Listed here are the defect formation energy and outward shift of the neighbours of 12 magnesium vacancies in crystals that contain tin. Each value was computed with PBEsol in VASP.

| crystal | crystal structure | defect | defect formation energy (eV) | mean outward shift of neighbours (Å) |
|---|---|---|---|---|
| MgSnSb2 | R3m | Mg vacancy, cell of 27 atoms | 1.6 | −0.55 |
| Mg6SnAs | Amm2 | Mg vacancy (next to 10 Mg and 2 Sn), cell of 31 atoms | 0.3 | −0.14 |
| MgRuSn4 | I4/mcm | Mg vacancy, cell of 23 atoms | 0.8 | −0.07 |
| Mg2Sn | antifluorite | Mg vacancy, cell of 23 atoms | 1.3 | −0.03 |
| MgAuSn | half-Heusler | Mg vacancy, cell of 23 atoms | 2.0 | 0.02 |
| MgCdSn2O6 | R3 | Mg vacancy, cell of 39 atoms | 9.3 | 0.12 |
| Mg4Si3SnN8 | P-4 | Mg vacancy (site 3 of 3), cell of 31 atoms | 6.0 | 0.12 |
| MgSnO3 | R-3 | Mg vacancy, cell of 39 atoms | 9.5 | 0.13 |
| Mg2GeSnO6 | R3 | Mg vacancy (site 1 of 2), cell of 39 atoms | 9.0 | 0.14 |
| Mg2SnO4 | spinel | Mg vacancy, cell of 27 atoms | 9.4 | 0.16 |
| Mg2SiSnN4 | I-4 | Mg vacancy (site 1 of 2), cell of 31 atoms | 6.6 | 0.19 |
| Mg2SnPb3S6 | P3m1 | Mg vacancy (site 1 of 2), cell of 35 atoms | 3.0 | 0.19 |

Most pairs of crystals follow one pattern. The one with the higher defect formation energy also has the larger outward shift of the neighbours. One exception is the Mg vacancy in MgCdSn2O6 against the Mg vacancy in Mg2SnPb3S6. The Mg vacancy in MgCdSn2O6 has the higher defect formation energy (9.3 eV against 3.0 eV), but its outward shift of the neighbours is smaller: 0.12 Å against 0.19 Å. Defect energies are for neutral defects. Atoms are taken from or given to the pure elements.